Comparing crystals that contain sulfur by volume per atom, elastic constant C11, minimum direct gap and elastic constant C33

Using r2SCAN in VASP 6.6.1, we calculated the volume per atom, elastic constant C11, minimum direct gap and elastic constant C33 of 12 crystals that contain sulfur, and the results are collected in the table below.

| crystal | structure | volume per atom (Å³) | C11 (GPa) | minimum direct gap (eV) | C33 (GPa) |
|---|---|---|---|---|---|
| InTlS2 | I4/mcm | 26.127 | 50.1 | 1.243 | 100.2 |
| NbCu3S4 | I-42m | 18.668 | 105.4 | 0.650 | 106.4 |
| Mg2ScCuS4 | I-42m | 21.791 | 79.4 | 2.394 | 83.9 |
| Al3CuAs2S2 | P-4m2 | 20.513 | 151.3 | 1.641 | 111.7 |
| MgCd3Se2S2 | R3m | 26.427 | 82.8 | 1.357 | 90.6 |
| GaInAg2S4 | I-42m | 22.932 | 76.5 | 0.855 | 87.2 |
| Ga2TeS2 | I4_1md | 25.973 | 67.1 | 2.592 | 55.6 |
| PtS | P4_2/mmc | 18.674 | 214.9 | 0.694 | 322.6 |
| Cd2TeS | P3m1 | 30.193 | 68.6 | 0.475 | 80.2 |
| Cu2PbS2 | I4/mmm | 17.905 | 129.5 | 0.390 | 122.1 |
| CaCu2S2 | I4/mmm | 16.712 | 165.0 | 1.414 | 154.5 |
| Sn2SeS3 | R-3m | 24.533 | 82.6 | 1.075 | 95.0 |

On the whole, crystals with a higher elastic constant C11 also have a higher elastic constant C33, though the rule is not strict. One pair that breaks the pattern is Mg2ScCuS4 and InTlS2. Although Mg2ScCuS4 has a higher elastic constant C11 (79.4 GPa, compared with 50.1 GPa for InTlS2), its elastic constant C33 is lower (83.9 GPa, compared with 100.2 GPa). The elastic constant C33 spans the range from 55.6 GPa for Ga2TeS2 to 322.6 GPa for PtS.